Minimum direct gaps computed for crystals that contain tantalum

For 7 crystals that contain tantalum, minimum direct gaps were calculated with r2SCAN using GPAW and are tabulated below. The structures used here were relaxed with PBEsol in advance. Mean atomic masses follow from the formulas, not from the calculations.

\begin{tabular}{lrrr}
\hline
crystal & structure & minimum direct gap (eV) & mean atomic mass (u) \\
\hline
K2TaPO6 & Fm-3m & 3.33 & 38.6 \\
LaTaSi2O8 & I-4m2 & 3.60 & 42.0 \\
TaAlO4 & C2/c & 3.84 & 45.3 \\
YTaO4 & P-4m2 & 3.32 & 55.6 \\
Ta2O5 & Cmmm & 3.28 & 63.1 \\
Sr2TaBiO6 & R-3 & 2.73 & 66.1 \\
Ba2TaBiO6 & R-3 & 2.84 & 76.1 \\
\hline
\end{tabular}

A higher mean atomic mass tends to go with a smaller minimum direct gap, with some exceptions. TaAlO4 is an exception: its mean atomic mass is higher than that of K2TaPO6 (45.3 u against 38.6 u), yet its minimum direct gap is larger (3.84 eV against 3.33 eV). Of all entries, TaAlO4 has the largest minimum direct gap and Sr2TaBiO6 the smallest minimum direct gap, at 3.84 eV and 2.73 eV.